This table holds 8 point defects in crystals that contain oxygen. Each row gives the distance to the site's neighbours, gap between filled and empty levels and change in volume per atom, calculated with r2SCAN in VASP.

| crystal | crystal structure | defect | mean distance to neighbours (Å) | gap between filled and empty levels (eV) | change in volume (%) |
|---|---|---|---|---|---|
| MgZn4O5 | I-4m2 | 25% Al | 1.829 | 0.00 | 0.3 |
| BaZrO3 | I4/mcm | 8.33% N | 2.171 | 0.00 | 1.0 |
| MgZn3O4 | Pmm2 | 25% N | 2.007 | 0.00 | 1.5 |
| WO3 | P6/mmm | 16.7% Nb | 1.962 | 0.00 | 1.6 |
| Ba2TiSnO6 | Fm-3m | Bi-doped, cell of 40 atoms | 2.179 | 0.00 | 2.3 |
| Zr3HfO8 | I-42m | 16.7% Y | 2.261 | 0.00 | 2.4 |
| TiZnO3 | R-3 | Bi-doped, cell of 40 atoms | 2.225 | 0.33 | 3.0 |
| Mg7ZnO8 | P2/m | 6.25% Cl | 2.364 | 0.00 | 7.0 |

- The distance to the site's neighbours of Mg7ZnO8 with 6.25% Cl is 2.364 Å. This is the largest value here. The smallest value belongs to MgZn4O5 with 25% Al, at 1.829 Å.
- The change in volume per atom and the distance to the site's neighbours tend to rise together. A larger change in volume per atom usually goes with a larger distance to the site's neighbours.
- BaZrO3 with 8.33% N has a change in volume per atom of 1.0 % and a distance to the site's neighbours of 2.171 Å. WO3 with 16.7% Nb has a larger change in volume per atom, 1.6 %. Its distance to the site's neighbours, 1.962 Å, is nonetheless smaller. This pair goes against the trend.